## Band gap and surface energy across films that contain tellurium

What follows is a table of 10 films that contain tellurium, each given with its band gap and surface energy. None of these figures was measured: they come from calculations with r2SCAN, carried out in VASP 6.6.1.

```
crystal            crystal structure    film  band gap (eV)  surface energy (J/m²)
Zn4HgTe5(11-20)                  R3m   6.5 Å          1.808                    0.3
GeSn2Te2Se(11-20)               P3m1   4.3 Å          1.103                    0.2
Ge2TeSe(010)                      Cm  10.1 Å          0.928                    0.3
CdAg2SiTe4(100)                I-42m   9.4 Å          0.676                    0.5
Sc2GeTe3Se(010)                 Imm2   5.8 Å          0.666                    0.2
LaAsTe(010)                     Pnma   4.1 Å          0.531                    0.7
HfTe2(001)                     Fd-3m   8.4 Å          0.279                    0.4
WSnTe4(110)                     Imma  11.1 Å          0.000                    0.1
ReMoTe2S2(110)                  Imm2  15.0 Å          0.000                    0.5
Cu2SnTe3(010)                   Imm2  12.9 Å          0.000                    0.3
```

No consistent connection between surface energy and band gap can be read from these values.